### Computed band gap, mean nearest-neighbour distance and density of selected crystals of space group Pc

Using VASP at the PBE+D3(BJ) level, we calculated the band gap, mean nearest-neighbour distance and density of 9 crystals of space group Pc. The values are listed below. The mean atomic mass is not a result of the calculations. It follows directly from the chemical formula.

| crystal | band gap (eV) | mean nearest-neighbour distance (Å) | mean atomic mass (u) | density (g/cm³) |
|---|---|---|---|---|
| Ta2PN2F | 0.000 | 2.1312 | 73.3 | 9.108 |
| Ta2PIN2 | 0.000 | 2.2559 | 91.3 | 7.853 |
| Ta2PBrN2 | 0.000 | 2.2191 | 83.5 | 7.514 |
| Zn2GeSnN4 | 0.712 | 1.9633 | 47.3 | 6.216 |
| MoSeS | 0.766 | 2.4394 | 69.0 | 6.192 |
| Zn2SiGeN4 | 2.487 | 1.8518 | 35.9 | 5.442 |
| Mg2GeSnN4 | 1.759 | 1.9776 | 37.0 | 4.744 |
| YInTe2Cl2 | 1.605 | 2.6778 | 88.3 | 4.407 |
| As4P3Cl3 | 0.733 | 2.3126 | 49.9 | 3.481 |

There is a general tendency for the mean atomic mass to rise with the mean nearest-neighbour distance: a larger mean nearest-neighbour distance mostly goes with a higher mean atomic mass. The trend does not hold everywhere. Compare MoSeS and Ta2PIN2, with a mean nearest-neighbour distance of 2.4394 Å and 2.2559 Å respectively. Although MoSeS has the larger mean nearest-neighbour distance, its mean atomic mass of 69.0 u is lower than the 91.3 u found for Ta2PIN2. The mean nearest-neighbour distance ranges from 1.8518 Å for Zn2SiGeN4 to 2.6778 Å for YInTe2Cl2.